Below are 6 films that contain silicon with their ionisation energy and band gap. Each value was calculated in GPAW 26.7.0 with LDA. The structures used here come from an earlier relaxation with PBEsol.

```
crystal	crystal structure	film	ionisation energy (eV)	band gap (eV)
SiO2(0001)	P3_221	9.1 Å	8.379	3.791
SiC(110)	zinc blende	7.7 Å, H-capped	5.282	1.980
Si3GeSn2(100)	Imm2	4.1 Å, H-capped	4.988	1.315
Si3N4(0001)	P6_3/m	4.4 Å	6.102	1.271
SiGe(110)	zinc blende	7.8 Å, H-capped	4.571	1.242
Si5Ge(010)	Imm2	17.4 Å, H-capped	4.649	0.717
```

The table shows a trend. Where the band gap is larger, the ionisation energy is mostly higher. The trend does not hold for SiC(110) and Si3N4(0001). Band gap: 1.980 eV for SiC(110), 1.271 eV for Si3N4(0001). Ionisation energy: 5.282 eV for SiC(110), 6.102 eV for Si3N4(0001). So SiC(110) has the larger band gap, but its ionisation energy is lower. The largest band gap belongs to SiO2(0001) (3.791 eV). The smallest band gap belongs to Si5Ge(010) (0.717 eV).